# Change in volume per atom, substitution energy and distance to the site's neighbours for a set of zinc-doped crystals

This table holds 11 zinc-doped crystals. The change in volume per atom, substitution energy and distance to the site's neighbours shown for each were calculated with PBEsol in Quantum ESPRESSO.

| crystal | crystal structure | defect | change in volume (%) | substitution energy (eV) | mean distance to neighbours (Å) |
|---|---|---|---|---|---|
| BaLiF3 | cubic perovskite | Zn-doped, cell of 40 atoms | 2.608 | 5.863 | 2.02 |
| CuCSN | P6_3mc | Zn-doped, cell of 32 atoms | 1.057 | 1.380 | 1.97 |
| Rh | fcc | Zn-doped, cell of 27 atoms | -0.031 | -0.281 | 2.67 |
| AlGa2As2P | I-4m2 | Zn-doped, cell of 30 atoms | -0.284 | 1.146 | 2.42 |
| Ga5InAs4P2 | P3m1 | Zn-doped, cell of 36 atoms | -0.578 | 0.485 | 2.42 |
| Mg2Cd4TeSe5 | P3m1 | Zn-doped, cell of 48 atoms | -0.642 | 1.247 | 2.54 |
| Au | I4/mmm | Zn-doped, +1.6% biaxial strain in the (001) plane, cell of 27 atoms | -0.973 | -0.487 | 2.85 |
| Sc3In2N5 | C2/m | Zn-doped, cell of 30 atoms | -1.229 | 1.030 | 2.29 |
| CdPbSeS | R3m | Zn-doped, cell of 28 atoms | -1.253 | 0.248 | 2.65 |
| Hg2TeSe | R3m | Zn-doped, cell of 28 atoms | -1.696 | -0.695 | 2.58 |
| Ga2InN3 | P6_3mc | Zn-doped, cell of 36 atoms | -1.746 | 0.710 | 1.99 |

No crystal in the table has a distance to the site's neighbours above that of Zn-doped Au (2.85 Å) or below that of Zn-doped CuCSN (1.97 Å). Crystals with a higher substitution energy mostly have a smaller distance to the site's neighbours. Among the exceptions I count Zn-doped Mg2Cd4TeSe5 and Zn-doped Ga2InN3. Here the crystal with the higher substitution energy, Zn-doped Mg2Cd4TeSe5 (1.247 eV against 0.710 eV), has the larger distance to the site's neighbours (2.54 Å against 1.99 Å). Averaged over the 3 crystals that contain nitrogen, the distance to the site's neighbours is 2.08 Å, against 2.52 Å for the rest.